The table lists the change in volume per atom, density of states near the Fermi level and distance to the site's neighbours of 12 point defects in crystals that contain hafnium. All values were calculated with PBEsol in VASP 6.6.1.

| crystal | crystal structure | defect | change in volume (%) | DOS within 0.4 eV of the Fermi level (states/eV per atom) | mean distance to neighbours (Å) |
|---|---|---|---|---|---|
| Hf6CN5 | P2/m | 16.7% Sb | 5.0 | 0.271 | 2.40 |
| Zr2HfTiN4 | P2/m | S-doped, cell of 32 atoms | 3.1 | 0.358 | 2.42 |
| Hf8N5 | P-4m2 | P-doped, cell of 26 atoms | 3.8 | 0.458 | 2.39 |
| Hf4CN3 | Cmmm | Ti-doped, cell of 32 atoms | −1.0 | 0.263 | 2.23 |
| Zr3Hf2N5 | R-3m | 20% O | 0.0 | 0.331 | 2.31 |
| HfNbWC3 | P3m1 | 8.33% N | −0.1 | 0.322 | 2.30 |
| ZrHf2Ti4N7 | I4mm | 7.14% Cl | 5.7 | 0.389 | 2.52 |
| Hf4C3N | Pm-3m | 12.5% Y | 2.8 | 0.159 | 2.37 |
| ZrHfN2 | P-3m1 | Ti-doped, cell of 32 atoms | −1.0 | 0.268 | 2.22 |
| HfTi2CN2 | I4/mmm | Se-doped, cell of 30 atoms | 5.6 | 0.375 | 2.44 |
| Hf2SiAs3 | P-4m2 | Ge-doped, cell of 24 atoms | −0.2 | 0.281 | 2.67 |
| Zr2HfN3 | P-3m1 | Nb-doped, cell of 24 atoms | −1.0 | 0.334 | 2.27 |

For the 3 crystals that contain titanium, the change in volume per atom averages 4.8 %. The remaining crystals average 0.9 %. In most cases, a larger change in volume per atom goes with a larger distance to the site's neighbours. P-doped Hf8N5 and Ge-doped Hf2SiAs3 go against this trend. The change in volume per atom of P-doped Hf8N5 is larger (3.8 % against −0.2 %). Yet its distance to the site's neighbours is smaller: 2.39 Å against 2.67 Å.